Here we collect effective electron mass, band gap and mean nearest-neighbour distance of 7 crystals of space group R32, each value calculated with PW91 using VASP 6.6.1.

```json
[
  {"crystal": "Y2TiSnO6", "electron mass (mₑ)": 4.3, "band gap (eV)": 0.907, "mean nearest-neighbour distance (Å)": 2.0454},
  {"crystal": "Y2TiGeO6", "electron mass (mₑ)": 3.8, "band gap (eV)": 0.821, "mean nearest-neighbour distance (Å)": 2.0039},
  {"crystal": "Y2TiPbO6", "electron mass (mₑ)": 2.5, "band gap (eV)": 1.434, "mean nearest-neighbour distance (Å)": 2.0476},
  {"crystal": "SrY2TiO6", "electron mass (mₑ)": 1.1, "band gap (eV)": 2.150, "mean nearest-neighbour distance (Å)": 2.0398},
  {"crystal": "SrAl2B2S7", "electron mass (mₑ)": 0.9, "band gap (eV)": 2.424, "mean nearest-neighbour distance (Å)": 1.9995},
  {"crystal": "SrAl2B2Se7", "electron mass (mₑ)": 0.7, "band gap (eV)": 1.860, "mean nearest-neighbour distance (Å)": 2.1380},
  {"crystal": "SrAl2B2O7", "electron mass (mₑ)": 0.5, "band gap (eV)": 4.710, "mean nearest-neighbour distance (Å)": 1.5568}
]
```

We see a general tendency for a larger band gap to go with a smaller effective electron mass. Not every pair follows the pattern. For Y2TiSnO6 and Y2TiGeO6, the band gaps are 0.907 eV and 0.821 eV, so Y2TiSnO6 has the larger band gap, yet the effective electron masses are 4.3 mₑ and 3.8 mₑ, and the effective electron mass of Y2TiSnO6 is the larger one.